**Crystals of space group I4_1md that contain oxygen and their calculated formation energy, volume per atom and lattice parameter c**

Here are 19 crystals of space group I4_1md that contain oxygen with their formation energy, volume per atom and lattice parameter c. Every value comes from an r2SCAN calculation in the unnamed plane-wave code.

| crystal | formation energy (eV/atom) | volume per atom (Å³) | c (Å) |
|---|---|---|---|
| IrRuO4 | -1.0787 | 10.50 | 6.2731 |
| InIrO4 | -1.1703 | 11.72 | 6.5225 |
| NiAsO4 | -1.1794 | 9.25 | 5.6893 |
| GaIrO4 | -1.3487 | 10.27 | 6.1431 |
| Ti4CO | -1.4131 | 12.60 | 6.1108 |
| IrWO4 | -1.5223 | 11.07 | 6.3399 |
| GeSnO4 | -1.7943 | 10.71 | 6.0737 |
| WSnO4 | -1.7992 | 12.00 | 6.5022 |
| AlIrO4 | -1.8779 | 9.73 | 5.9655 |
| MoSnO4 | -1.9185 | 11.77 | 6.4112 |
| SnSiO4 | -2.2354 | 9.95 | 5.8872 |
| WSiO4 | -2.2664 | 9.40 | 6.0445 |
| SiGeO4 | -2.3233 | 8.54 | 5.5443 |
| HfSnO4 | -2.7864 | 12.36 | 6.4397 |
| NbVO4 | -2.8188 | 11.01 | 6.0209 |
| TaCrO4 | -2.8331 | 10.86 | 6.0198 |
| HfSiO4 | -3.1385 | 10.19 | 5.9756 |
| TiTaO4 | -3.1485 | 11.33 | 6.1230 |
| HfTiO4 | -3.5169 | 11.48 | 6.1773 |

Sort by lattice parameter c and the volume per atom mostly climbs along, though a few crystals step out of line. Take IrWO4 and Ti4CO: the lattice parameter c is larger for IrWO4 (6.3399 Å against 6.1108 Å), but the volume per atom is smaller (11.07 Å³ against 12.60 Å³). The largest lattice parameter c belongs to InIrO4, at 6.5225 Å, and the smallest lattice parameter c to SiGeO4, at 5.5443 Å.